Values of mean nearest-neighbour distance, density and band gap were calculated for 6 crystals of four elements using PBE in Quantum ESPRESSO 7.5 and are tabulated here.

```
crystal     structure  mean nearest-neighbour distance (Å)  density (g/cm³)  band gap (eV)
NbIrW2O8         Cmmm                                1.989            9.407          0.000
GaInTeSe         Fmmm                                2.733            5.549          0.000
Ti2Nb3CrN6         Cm                                2.113            6.987          0.000
Ta2WCN2            Pm                                2.087           14.159          0.000
RbLaHf2O6      P4/mmm                                2.230            7.923          3.407
Y2ScInN4         R-3m                                2.363            6.067          0.855
```

As a rule, the mean nearest-neighbour distance falls as the density rises, although individual crystals deviate. One exception is Ta2WCN2 compared with NbIrW2O8. Its density of 14.159 g/cm³ exceeds the 9.407 g/cm³ of NbIrW2O8, while its mean nearest-neighbour distance of 2.087 Å is larger than the 1.989 Å of NbIrW2O8. At 14.159 g/cm³, the density of Ta2WCN2 is the highest in the set. The density of GaInTeSe, 5.549 g/cm³, is the lowest.